Comparing volume per atom and density across crystals of four elements

We calculated volume per atom and density for 18 crystals of four elements. The method was PET-OMat-S and the program was UPET. The results are collected in the table below. Unlike the other columns, the mean atomic mass was not computed. It is simply read off from the formula.

```
crystal	volume per atom (Å³)	mean atomic mass (u)	density (g/cm³)
SnPb2Te2S (Cm)	32.42	136.73	7.00
SrLi2Nb2O7 (I4/mmm)	12.33	33.28	4.48
Ag2PdP2O7 (C2/c)	14.51	41.34	4.73
ZnBeCd2Se4 (Pmm2)	24.76	76.89	5.16
ZrHfTi2W8 (P3m1)	17.99	153.01	14.12
KNaMnF4 (I4mm)	16.21	27.57	2.82
LiAlAgAu (F-43m)	16.22	84.69	8.67
LaTiAl2O6 (R32)	10.48	33.67	5.33
Sr2TaSnO6 (P4/mmm)	14.13	57.09	6.71
GaIn3As2N2 (Pm)	20.72	74.01	5.93
ZrPbSbN (P3m1)	24.42	108.55	7.38
ScTaPd2Sn2 (R3m)	20.97	112.69	8.93
Al6NiCu2Ru3 (Cmmm)	13.23	54.24	6.81
ZrHfTi2Si4 (Pmmm)	16.42	59.72	6.04
Ni2Cu3Ag4Sn3 (P3m1)	16.39	91.30	9.25
ZrHfMo2N4 (C2)	10.89	64.71	9.86
La3ScAl2O9 (P4/mmm)	11.91	43.98	6.13
AlIn3Sb3As (Pm)	32.96	101.46	5.11
```

The highest density in this set belongs to ZrHfTi2W8, and the lowest density belongs to KNaMnF4. Their values are 14.12 g/cm³ and 2.82 g/cm³. Compare the columns for density and mean atomic mass. Where the density is higher, the mean atomic mass is mostly higher too. Al6NiCu2Ru3 and AlIn3Sb3As go against this tendency. Al6NiCu2Ru3 has the higher density of the two (6.81 g/cm³ and 5.11 g/cm³), but its mean atomic mass of 54.24 u is lower than that of AlIn3Sb3As, which is 101.46 u. The heavier atoms of AlIn3Sb3As would, on their own, raise its density. Its volume per atom, however, is 32.96 Å³, while that of Al6NiCu2Ru3 is 13.23 Å³. Density is mass divided by volume, so the larger volume makes AlIn3Sb3As the less dense of the two. For the density, a mean of 10.01 g/cm³ holds for the 3 crystals that contain hafnium, and a mean of 6.30 g/cm³ for the others.